**Calculated maximum atomic spin moment and gap between filled and empty levels of point defects in crystals that contain chromium**

Using CP2K 2026.2 at the LDA level, we obtained the maximum atomic spin moment and gap between filled and empty levels of 7 point defects in crystals that contain chromium, as listed below. For the geometries, we relied on an earlier relaxation with PBE.

| crystal | crystal structure | defect | max. spin moment of an atom (μB) | gap between filled and empty levels (eV) |
|---|---|---|---|---|
| Cr4AlCuS8 | F-43m | Ni-doped, cell of 28 atoms | 3.2 | 0.000 |
| CrAgSe2 | R3m | F interstitial, +1% biaxial strain in the (0001) plane, cell of 29 atoms | 3.4 | 0.000 |
| ZnCr2S4 | spinel | Sb-doped, cell of 28 atoms | 3.3 | 0.000 |
| CrAl3O6 | R3 | Sn-doped, cell of 40 atoms | 3.3 | 0.000 |
| CrAgTe2 | R3m | C interstitial, cell of 29 atoms | 3.5 | 0.038 |
| Cr2SiGeSe6 | – | In-doped, sheet, cell of 40 atoms | 3.4 | 0.392 |
| ScCrO3 | R3c | Sc-on-Cr antisite, cell of 40 atoms | 3.0 | 1.194 |

The gap between filled and empty levels and the maximum atomic spin moment do not appear to be related in any systematic way here.